## Table of minimum direct gaps for crystals that contain arsenic

This table holds calculated minimum direct gaps for 7 crystals that contain arsenic. The calculations used HSE06 and were run in VASP. I took the structures from an earlier relaxation with PBEsol. Unlike the other columns, the mean atomic mass follows from the formula alone and needs no calculation.

```
crystal           mean atomic mass (u)  minimum direct gap (eV)
BaAsBr (Cc)                      97.39                    0.812
Al2BiAs (P3m1)                   84.47                    0.213
In3AsP2 (Imm2)                   80.22                    1.118
TiCdAsP (R3m)                    66.54                    1.794
AlBAs2 (P3m1)                    46.91                    1.141
K2TaAsO6 (Fm-3m)                 43.01                    3.726
Mg3AsP (Cmme)                    35.76                    1.283
```

Crystals with a larger minimum direct gap mostly have a lower mean atomic mass. Against this trend, BaAsBr has a mean atomic mass of 97.39 u, which is higher than the 84.47 u of Al2BiAs, although its minimum direct gap of 0.812 eV is larger than the 0.213 eV of Al2BiAs. The largest minimum direct gap in the table belongs to K2TaAsO6 (3.726 eV), the smallest to Al2BiAs (0.213 eV).